**Films with (100) faces that contain sulfur: calculated surface energy and mean nearest-neighbour distance**

This table reports calculated surface energy and mean nearest-neighbour distance for 12 films with (100) faces that contain sulfur. The calculations used MACE-MPA-0 in MACE.

| crystal | crystal structure | film | surface energy (J/m²) | mean nearest-neighbour distance (Å) |
|---|---|---|---|---|
| FeSeS(100) | Pmn2_1 | 8.6 Å | 0.94 | 2.20 |
| MgZn2S3(100) | I-4m2 | 7.7 Å | 0.46 | 2.33 |
| Zn3TeSeS(100) | Imm2 | 6.1 Å | 0.28 | 2.42 |
| CoAuAs2S2(100) | P2_1 | 17.6 Å | 0.59 | 2.34 |
| Zn3SeS2(100) | Imm2 | 5.8 Å | 0.41 | 2.33 |
| Cd3TeSeS(100) | Imm2 | 8.7 Å | 0.22 | 2.62 |
| CdHg4S5(100) | I-4m2 | 8.5 Å | 0.18 | 2.53 |
| ScBS3(100) | I-4m2 | 5.1 Å | 0.79 | 2.08 |
| Pb4TeS3(100) | C2/m | 21.3 Å | 0.26 | 2.86 |
| CsAg3S2(100) | C2/m | 14.6 Å | 0.37 | 2.66 |
| CdSO4(100) | Pmn2_1 | 6.6 Å | 0.36 | 1.61 |
| PdPtS2(100) | P2/m | 9.2 Å | 0.68 | 2.32 |

The mean nearest-neighbour distance of Pb4TeS3(100), 2.86 Å, is the largest mean nearest-neighbour distance in the set. At the other end lies CdSO4(100), with 1.61 Å. In most cases, the mean nearest-neighbour distance is smaller where the surface energy is higher. CoAuAs2S2(100) and CdSO4(100) depart from this tendency. CoAuAs2S2(100) has the higher surface energy (0.59 J/m² against 0.36 J/m²), yet its mean nearest-neighbour distance (2.34 Å) is larger than that of CdSO4(100) (1.61 Å). Pb4TeS3(100) and CdHg4S5(100) do not follow the tendency either. The surface energy of Pb4TeS3(100) (0.26 J/m²) is higher than that of CdHg4S5(100) (0.18 J/m²), and the mean nearest-neighbour distance of Pb4TeS3(100) (2.86 Å) is nevertheless larger than that of CdHg4S5(100) (2.53 Å).